**Formation energy and band gap of crystals of space group R3c**

For each of 12 crystals of space group R3c, the table shows the formation energy and band gap. These are calculated values (PBE, Quantum ESPRESSO 7.5).

\begin{tabular}{lrr}
\hline
crystal & formation energy (eV/atom) & band gap (eV) \\
\hline
LuAlO3 & -3.30 & 5.24 \\
NaNbO3 & -2.50 & 2.85 \\
LaGaSe3 & -1.16 & 1.81 \\
ScCrO3 & -2.72 & 1.40 \\
CrFeO3 & -1.63 & 0.58 \\
LiSbS3 & -0.35 & 0.51 \\
YCoO3 & -2.24 & 0.41 \\
K3SbTe4 & -0.66 & 0.37 \\
AgS3N & 0.41 & 0.00 \\
IrRuO3 & -0.48 & 0.00 \\
NiBiO3 & -0.93 & 0.00 \\
LiAgH3 & 0.06 & 0.00 \\
\hline
\end{tabular}

As a rule, a larger band gap comes with a lower formation energy here, with some exceptions. LiSbS3 and NiBiO3 go against this. LiSbS3 has the larger band gap (0.51 eV against 0.00 eV), yet its formation energy is higher (-0.35 eV/atom against -0.93 eV/atom). The range of formation energy runs from -3.30 eV/atom for LuAlO3 up to 0.41 eV/atom for AgS3N. The mean formation energy is -1.97 eV/atom among the 7 crystals that contain oxygen and -0.34 eV/atom among the others. PBE usually gives band gaps that are smaller than the measured ones.